Calculated Debye temperature, density and Young's modulus for crystals that contain silicon

Below are the Debye temperature, density and Young's modulus of 9 crystals that contain silicon. The calculations used PET-MAD-S 1.6 as implemented in UPET 0.3.1. Mean atomic masses need no calculation of the kind above. They are read off the chemical formula.

```
crystal     structure  mean atomic mass (u)  elastic Debye temperature (K)  density (g/cm³)  Young's modulus (GPa)
Si3Ge3N8           Cc                 29.59                          764.3              4.3                  293.7
GaSi11             Cm                 31.55                          493.6              3.4                  118.8
ZrHfSiGeO8        P-1                 41.54                          679.1              6.5                  335.2
Si3Ge2SnC2         Cm                 46.53                          484.9              4.7                  162.6
Na2CdSi         F-43m                 46.62                          263.2              3.8                   46.1
TiPdSi2        P2_1/m                 52.61                          318.7              5.9                   87.6
Mo2Si3Ge         Amm2                 58.13                          676.7              7.0                  395.0
Mo2SiP          P-6m2                 62.74                          637.5              7.1                  379.9
Si2Ge3Pb         Imm2                 80.21                          291.7              5.5                   90.2
```

The Debye temperature is highest for Si3Ge3N8, at 764.3 K, and lowest for Na2CdSi, at 263.2 K. Crystals with a higher Debye temperature mostly have a higher Young's modulus as well. Si3Ge3N8 and Mo2Si3Ge go against this tendency. Si3Ge3N8 has the higher Debye temperature (764.3 K against 676.7 K), yet its Young's modulus is lower: 293.7 GPa against 395.0 GPa.